### Table of films with (110) faces with computed mean nearest-neighbour distance and surface energy

Here we have 13 films with (110) faces. Their mean nearest-neighbour distance and surface energy were computed with PET-OMAD-S, using UPET.

| crystal | crystal structure | film | mean nearest-neighbour distance (Å) | surface energy (J/m²) |
|---|---|---|---|---|
| Au(110) | fcc | 17.2 Å | 2.828 | 1.2 |
| Li3Hg(110) | Fm-3m | 6.9 Å | 2.724 | 0.6 |
| Zr2CuOs(110) | P4/mmm | 9.2 Å | 2.700 | 1.7 |
| CuAu(110) | P4/mmm | 6.1 Å | 2.644 | 1.4 |
| ZrSi(110) | Cmcm | 7.0 Å | 2.558 | 2.4 |
| ZnSe(110) | zinc blende | 11.9 Å | 2.403 | 0.4 |
| FeSi2(110) | fluorite | 9.4 Å | 2.286 | 1.8 |
| Sc3InN4(110) | P4/mmm | 11.4 Å | 2.201 | 1.2 |
| TiN(110) | rock salt | 8.9 Å | 2.030 | 3.0 |
| ZnO(110) | rock salt | 6.0 Å | 2.001 | 1.5 |
| Si3GeC2(110) | C222_1 | 13.6 Å | 1.998 | 1.5 |
| GaN(110) | zinc blende | 8.0 Å | 1.903 | 1.9 |
| CdCN2(110) | I-42d | 13.8 Å | 1.455 | 0.3 |

The highest surface energy in the table belongs to TiN(110) (3.0 J/m²), the lowest to CdCN2(110) (0.3 J/m²). There is no obvious pattern linking the mean nearest-neighbour distance to the surface energy in these results. With mean nearest-neighbour distances of 2.030 Å and 1.998 Å, TiN(110) and Si3GeC2(110) are almost alike in this respect, yet their surface energies differ clearly (3.0 J/m² and 1.5 J/m²).